For each of 8 crystals with the rock-salt structure the table gives Poisson's ratio, lattice parameter a, density and Debye temperature from PET-OMAD-S calculations run in UPET 0.3.1.

| crystal | Poisson's ratio | a (Å) | density (g/cm³) | elastic Debye temperature (K) |
|---|---|---|---|---|
| PbSe | 0.303 | 6.104 | 8.36 | 175.37 |
| InP | 0.296 | 5.462 | 5.94 | 307.13 |
| ZrP | 0.313 | 5.233 | 5.66 | 411.63 |
| ScS | 0.266 | 5.145 | 3.76 | 507.30 |
| GaP | 0.336 | 5.089 | 5.08 | 323.54 |
| AlP | 0.320 | 5.027 | 3.03 | 522.80 |
| NiSe | 0.375 | 4.897 | 7.79 | 291.95 |
| ZnO | 0.318 | 4.267 | 6.96 | 500.21 |

Sorting by density roughly reverses the order by Debye temperature, with lower Debye temperatures mostly among crystals of higher density. Not every pair fits. Although the density of ZnO is higher than that of GaP (6.96 g/cm³, 5.08 g/cm³), its Debye temperature, 500.21 K, is higher than the 323.54 K of GaP. Crystals that contain phosphorus (4 in the table) average 4.93 g/cm³ in density, while the others average 6.72 g/cm³.